Calculated elastic constant C11, Debye temperature, elastic constant C44 and mean nearest-neighbour distance for crystals that contain carbon

Each row is one of 11 crystals that contain carbon, with its calculated elastic constant C11, Debye temperature, elastic constant C44 and mean nearest-neighbour distance. The method was GFN1-xTB, and the program was tblite.

```
crystal      structure  C11 (GPa)  elastic Debye temperature (K)  C44 (GPa)  mean nearest-neighbour distance (Å)
Ge5Sn2C           P3m1         91                            194       19.8                                 2.38
ZrSi3Ge3C         P3m1        145                            326       15.2                                 2.27
TiC        zinc blende        236                            465       43.2                                 1.98
V4CN3            Pm-3m        320                            605       78.3                                 2.04
GeC               P3m1        318                            624       94.1                                 2.00
Si4PbC5          I-4m2        376                            680      140.2                                 1.96
Si4PbC5            I-4        318                            686      154.1                                 1.96
Si5PbC6           P3m1        357                            709       96.3                                 1.94
Si5PbC6           P31m        358                            710       93.9                                 1.95
Ti4CN3           Pm-3m        401                            730      116.6                                 2.11
Si4GeC5          I-4m2        396                            891      167.4                                 1.94
```

Sort the rows by mean nearest-neighbour distance, and the Debye temperature mostly falls. One exception is Ti4CN3. Its mean nearest-neighbour distance is larger than that of Si4PbC5 (I-4m2), 2.11 Å against 1.96 Å. Yet its Debye temperature is higher, 730 K against 680 K.